**Crystals that contain titanium: minimum direct gaps**

This table holds calculated minimum direct gaps for 8 crystals that contain titanium. The method was r2SCAN+SOC, run in the unnamed plane-wave code. Structural relaxation was done first, with r2SCAN, not with the method used for the values here. One column is different: the mean atomic mass is taken from the formula, not from the calculations.

| crystal | mean atomic mass (u) | minimum direct gap (eV) |
|---|---|---|
| TiWO5 (Pmn2_1) | 45 | 2.122 |
| Sr3Ti2O7 (I4/mmm) | 39 | 2.608 |
| HfTiSe4 (P-4m2) | 90 | 0.262 |
| La2Ti2O7 (Cmc2_1) | 44 | 3.403 |
| HfTiO4 (P-4m2) | 48 | 2.836 |
| SrTiO3 (P6_3/mmc) | 37 | 2.242 |
| HfTiS4 (P-4m2) | 59 | 0.568 |
| BaTiAg2S4 (I222) | 66 | 0.584 |

The minimum direct gap ranges from 0.262 eV for HfTiSe4 to 3.403 eV for La2Ti2O7. Here minimum direct gap and mean atomic mass mostly move in opposite directions. A larger minimum direct gap usually comes with a lower mean atomic mass. Compare La2Ti2O7 and SrTiO3. La2Ti2O7 has the larger minimum direct gap, 3.403 eV against 2.242 eV. But its mean atomic mass, 44 u, is higher than the 37 u of SrTiO3. The mean minimum direct gap is 2.642 eV for the 5 crystals that contain oxygen, and 0.471 eV for the rest. Down one group of the periodic table the minimum direct gap falls step by step: HfTiO4 2.836 eV, HfTiS4 0.568 eV, HfTiSe4 0.262 eV.